# Data on crystals that contain titanium: effective electron mass, effective hole mass and band gap

Calculations with PBEsol+U in SIESTA 5.4.2 gave the effective electron mass, effective hole mass and band gap listed here for 10 crystals that contain titanium. All calculations use crystal structures relaxed previously with r2SCAN. The mean atomic mass is taken from the formula rather than from the calculations. These results do not establish that every listed crystal can be synthesized. Some are known only from calculations.

```
crystal	electron mass (mₑ)	hole mass (mₑ)	band gap (eV)	mean atomic mass (u)
HfTiSn2O6 (Amm2)	0.4	0.50	1.99	56
Mg4HfTiSe8 (P222_1)	0.9	0.54	0.89	68
SrTi3Pb2O9 (Amm2)	0.8	0.73	2.38	53
Mg4HfTiS8 (P222_1)	0.9	0.77	1.23	41
SrCa2Ti3O9 (Amm2)	0.7	1.18	2.38	30
Ca3HfTiO7 (I4mm)	0.7	1.32	2.21	38
TiSi2Ge4SnO16 (Pmm2)	0.5	1.40	1.98	32
TiSiGe2O8 (Pmmn)	0.8	1.45	1.99	29
MgTiO3 (R3c)	1.9	1.97	3.84	24
TiO2 (C2/m)	2.6	3.55	3.13	27
```

Of all entries, TiO2 has the largest effective hole mass (3.55 mₑ) and HfTiSn2O6 the smallest (0.50 mₑ). Crystals with a higher mean atomic mass mostly have a smaller effective hole mass. The tendency does not hold for Mg4HfTiSe8 and HfTiSn2O6. Although the mean atomic mass of Mg4HfTiSe8, 68 u, is higher than that of HfTiSn2O6, 56 u, its effective hole mass of 0.54 mₑ is larger than the 0.50 mₑ of HfTiSn2O6. Of the crystals, 4 contain hafnium. Their mean effective hole mass is 0.78 mₑ, compared with 1.71 mₑ for the remainder.